## Computed lattice parameter a and band gap for crystals of the CdI2 type

Using VASP and optB88-vdW, we obtained the lattice parameter a and band gap of 8 crystals of the CdI2 type, listed in the table that follows. The mean atomic mass in the table is not a calculated quantity. It follows directly from the chemical formula.

| crystal | mean atomic mass (u) | a (Å) | band gap (eV) |
|---|---|---|---|
| W2C | 126.56 | 3.06 | 0.00 |
| Cu2Ir | 106.44 | 2.67 | 0.00 |
| Cu2Rh | 76.67 | 2.65 | 0.00 |
| Se2C | 56.65 | 3.13 | 0.00 |
| ZrSe2 | 83.06 | 3.80 | 0.29 |
| ZrS2 | 51.78 | 3.68 | 0.84 |
| SnS2 | 60.94 | 3.71 | 1.14 |
| SiS2 | 30.74 | 3.31 | 1.39 |

The 3 crystals that contain sulfur have a mean band gap of 1.12 eV, compared with 0.06 eV for the rest. Crystals with a larger band gap tend to have a larger lattice parameter a as well, though not necessarily without exceptions. The trend does not hold for SiS2 and ZrSe2. Although the band gap of SiS2 is larger (1.39 eV versus 0.29 eV), its lattice parameter a (3.31 Å) is smaller than that of ZrSe2 (3.80 Å).